### Table of distance to the site's neighbours and maximum gap near the Fermi level for point defects in crystals that contain chlorine

Listed here are 18 point defects in crystals that contain chlorine and their distance to the site's neighbours and maximum gap near the Fermi level, each value calculated by VASP 6.6.1 with PBEsol.

| crystal | crystal structure | defect | mean distance to neighbours (Å) | max. gap near the Fermi level (eV) |
|---|---|---|---|---|
| Cs4IClF2 | P4/m | Te-doped, cell of 32 atoms | 3.78 | 2.724 |
| CdCl2 | – | 25% In, sheet | 2.75 | 2.468 |
| YClO | P4/nmm | Se-doped, −1.5% biaxial strain in the (001) plane, cell of 24 atoms | 3.31 | 3.745 |
| PbCl2 | Pnma | In-doped, cell of 24 atoms | 2.88 | 1.698 |
| ZrBN2Cl | I-4m2 | S-doped, cell of 25 atoms | 1.71 | 2.457 |
| Rb2PtCl4 | P4/mmm | Pd-doped, cell of 28 atoms | 2.29 | 1.537 |
| Ge4P2BrCl | – | 25% C, sheet | 2.03 | 0.851 |
| Cu4I3Cl | P-42m | 8.33% S, −1% biaxial strain in the (001) plane | 2.17 | 0.920 |
| Cs6BrCl5 | Cmmm | 10% Se | 3.62 | 3.774 |
| BaClF | P4/nmm | I-doped, cell of 24 atoms | 3.39 | 4.742 |
| ZrHfN2Cl2 | – | In-doped, sheet, cell of 24 atoms | 2.31 | 1.589 |
| Cs2AgAuCl6 | I4/mmm | Br-doped, cell of 30 atoms | 2.47 | 1.292 |
| LiNbCl6 | R-3 | Ta-doped, cell of 32 atoms | 2.35 | 2.108 |
| KCl | rock salt | Cu-doped, cell of 32 atoms | 2.86 | 2.182 |
| Cs2ReCl6 | Fm-3m | Te-doped, cell of 36 atoms | 2.51 | 0.515 |
| Cs2YAgCl6 | Fm-3m | Ba-doped, cell of 40 atoms | 2.93 | 3.330 |
| K2BrCl | R-3m | O-doped, cell of 28 atoms | 2.97 | 3.176 |
| Sc2BiClO4 | P4/mmm | 25% P | 2.71 | 1.171 |

On the whole, maximum gap near the Fermi level follows distance to the site's neighbours: the larger the distance to the site's neighbours, the larger the maximum gap near the Fermi level, with exceptions. One exception: the distance to the site's neighbours of Te-doped Cs2ReCl6 is larger than that of S-doped ZrBN2Cl, 2.51 Å against 1.71 Å, yet its maximum gap near the Fermi level, 0.515 eV, is smaller than 2.457 eV. Distance to the site's neighbours spans from 1.71 Å for S-doped ZrBN2Cl to 3.78 Å for Te-doped Cs4IClF2.